Density of states near the Fermi level, mean nearest-neighbour distance, density and formation energy across crystals of space group P3m1

Here 9 crystals of space group P3m1 appear with their density of states near the Fermi level, mean nearest-neighbour distance, density and formation energy, each computed with PBEsol using VASP.

<table>
<tr><th>crystal</th><th>DOS within 0.2 eV of the Fermi level (states/eV per atom)</th><th>mean nearest-neighbour distance (Å)</th><th>density (g/cm³)</th><th>formation energy (eV/atom)</th></tr>
<tr><td>GeSnPb4</td><td>0.224</td><td>2.84</td><td>7.63</td><td>0.28</td></tr>
<tr><td>In4Co3Au</td><td>0.891</td><td>2.59</td><td>9.87</td><td>0.27</td></tr>
<tr><td>NiIr2Ru</td><td>1.199</td><td>2.56</td><td>17.19</td><td>0.07</td></tr>
<tr><td>Al2CuRh2</td><td>0.368</td><td>2.46</td><td>7.28</td><td>-0.49</td></tr>
<tr><td>MnHgSeS</td><td>0.077</td><td>2.45</td><td>6.10</td><td>-0.22</td></tr>
<tr><td>Ga3BSbP3</td><td>0.162</td><td>2.30</td><td>4.60</td><td>-0.01</td></tr>
<tr><td>ZnHgSeO</td><td>0.318</td><td>2.23</td><td>7.96</td><td>-0.41</td></tr>
<tr><td>ZrTiRuN3</td><td>0.385</td><td>2.14</td><td>7.69</td><td>-1.15</td></tr>
<tr><td>HfNbN2</td><td>0.667</td><td>2.04</td><td>9.10</td><td>-1.14</td></tr>
</table>

The table shows a tendency for the mean nearest-neighbour distance to increase with the formation energy. Compare Ga3BSbP3 with Al2CuRh2: Ga3BSbP3 has the higher formation energy (-0.01 eV/atom versus -0.49 eV/atom) but the smaller mean nearest-neighbour distance (2.30 Å versus 2.46 Å). The mean nearest-neighbour distance peaks at 2.84 Å for GeSnPb4 and bottoms out at 2.04 Å for HfNbN2.